For this table we took 17 crystals of space group P-4m2 and ran PBEsol calculations in VASP to get their Poisson's ratio, transverse speed of sound, volume per atom and elastic constant C12.

```
crystal,Poisson's ratio,transverse speed of sound (km/s),volume per atom (Å³),C12 (GPa)
Al2GaIn3Sb6,0.2822,2.163,31.714,22
Al2Ga2Sb3P,0.2650,2.658,26.670,23
MgZnCd2Te4,0.3389,1.695,32.361,24
Ga3AlAs4,0.2500,2.939,22.770,26
Al3GaSb2As2,0.2678,2.783,25.815,26
GeSiC2,0.1770,5.993,11.092,26
GePbC2,0.2207,3.298,14.742,31
Zn3CdSe4,0.3267,2.109,23.765,32
Hg4Se3S,0.3757,1.353,28.117,33
InAuSb2,0.4420,0.928,31.467,38
B2PN,0.1463,8.176,8.609,40
Si7C,0.2464,5.124,17.260,57
GaBN2,0.2234,5.769,8.358,61
LiAgSnN2,0.3124,2.546,13.764,83
Al3InAs2N2,0.3044,3.238,16.417,88
Co2IN,0.4436,1.323,15.232,99
Zr3HfO8,0.3294,3.209,11.020,229
```

There was a rough trend the other way round: a larger volume per atom tended to come with a lower transverse speed of sound. One exception was Al2Ga2Sb3P against Co2IN. Al2Ga2Sb3P had the larger volume per atom (26.670 Å³ against 15.232 Å³), yet its transverse speed of sound was higher, 2.658 km/s against 1.323 km/s.